# Density, volume per atom and band gap of crystals of space group P6_3/mmc that contain sulfur

The density, volume per atom and band gap given here for 7 crystals of space group P6_3/mmc that contain sulfur were obtained by calculation, using LDA as implemented in GPAW.

| crystal | density (g/cm³) | volume per atom (Å³) | band gap (eV) |
|---|---|---|---|
| NbS2 | 5.0 | 17.506 | 0.000 |
| Hf2S | 11.7 | 18.415 | 0.000 |
| KNbS2 | 4.3 | 18.864 | 0.820 |
| LiNbS2 | 4.5 | 14.979 | 0.630 |
| NaNbS2 | 4.4 | 16.940 | 0.560 |
| InS | 4.9 | 24.864 | 0.746 |
| TaS2 | 7.4 | 18.398 | 0.000 |

The density and the band gap tend to run in opposite directions here: a higher density usually comes with a smaller band gap. Compare InS with NaNbS2. Although InS has the higher density (4.9 g/cm³, against 4.4 g/cm³ for NaNbS2), its band gap of 0.746 eV is larger than the 0.560 eV of NaNbS2. Consider LiNbS2 0.630 eV, NaNbS2 0.560 eV, KNbS2 0.820 eV. Here a single element moves down its group, yet the band gap follows no single direction.

It is common for LDA to give slightly smaller volumes than measurements do, and correspondingly slightly higher densities.